Calculated shear modulus and elastic constant C11 of crystals that contain oxygen

This table contains calculated shear modulus and elastic constant C11 for 17 crystals that contain oxygen. Method: r2SCAN. Program: the unnamed code. The calculations say nothing about whether all of these crystals can be prepared. Some are purely hypothetical.

```
crystal,structure,shear modulus (GPa),C11 (GPa)
GeO2,P4_2/mnm,148.6,327.8
WO3,ReO3 type,138.0,668.4
HfO2,Pa-3,112.6,423.6
SrTiO3,I4/mcm,101.8,333.8
Ba2AlOsO6,Fm-3m,101.0,271.3
Ba2InOsO6,Fm-3m,86.6,285.9
PbZrO3,cubic perovskite,85.2,323.8
Sc3InO6,R3,82.1,320.2
CdTiO3,R3c,67.4,309.1
Sr3TaGa3Si2O14,P321,50.7,158.5
La4Y2O9,R3,37.4,217.3
ZnCdSn2O4,P4/mmm,35.0,175.6
GeO2,P3_221,27.1,62.0
MgZnHgO3,P3m1,25.0,149.8
GeO2,I-42d,18.9,62.8
K4TaSbO6,P3,14.1,87.8
Ba3O,P6_3/mcm,6.1,23.5
```

Of all entries, GeO2 (P4_2/mnm) has the highest shear modulus, 148.6 GPa, and Ba3O the lowest shear modulus, 6.1 GPa. The table shows a tendency for the elastic constant C11 to be higher in crystals whose shear modulus is higher.

The tendency does not hold in every case. Compare Ba2AlOsO6 and Sc3InO6: the former has the higher shear modulus (101.0 GPa against 82.1 GPa), but its elastic constant C11 is lower (271.3 GPa against 320.2 GPa). The comparison of GeO2 (P4_2/mnm) with HfO2 is also not in line with the tendency: GeO2 (P4_2/mnm) has the higher shear modulus of the two (148.6 GPa for GeO2 (P4_2/mnm), 112.6 GPa for HfO2), and nevertheless its elastic constant C11 is lower (327.8 GPa for GeO2 (P4_2/mnm), 423.6 GPa for HfO2).